For 9 crystals that contain beryllium, Young's modulus, entropy at 298 K, mean nearest-neighbour distance and linear thermal expansion coefficient at 300 K were computed using PET-OMAD-S in UPET, and the results are collected below.

```
crystal	Young's modulus (GPa)	entropy at 298 K (J/(K·mol of atoms))	mean nearest-neighbour distance (Å)	linear thermal expansion at 300 K (×10⁻⁶/K)
Be2AlRh3 (P-3m1)	253.8	23	2.42	9.57
BeAlNi2 (Heusler)	109.7	23	2.38	11.55
ZnBe2Cu3 (P-3m1)	142.7	28	2.33	15.80
Be2TeSe (P-4m2)	105.2	25	2.30	7.74
Zn2BeS3 (P3m1)	101.2	25	2.20	6.85
BeHgS2 (R3m)	78.7	30	2.19	6.30
Be5Co (F-43m)	275.5	13	2.14	11.46
Be2SeS (P-4m2)	138.7	19	2.14	6.77
Be2B (antifluorite)	304.7	9	1.97	6.11
```

At 2.42 Å, the mean nearest-neighbour distance of Be2AlRh3 is the largest in the set, while Be2B sits at the bottom with 1.97 Å. The mean nearest-neighbour distance mostly follows the linear thermal expansion coefficient at 300 K: the larger the one, the larger the other, with some exceptions. Compare Be5Co with Zn2BeS3. The linear thermal expansion coefficient at 300 K of Be5Co is 11.46 ×10⁻⁶/K, that of Zn2BeS3 6.85 ×10⁻⁶/K, and yet the mean nearest-neighbour distance of Be5Co (2.14 Å) is smaller than that of Zn2BeS3 (2.20 Å).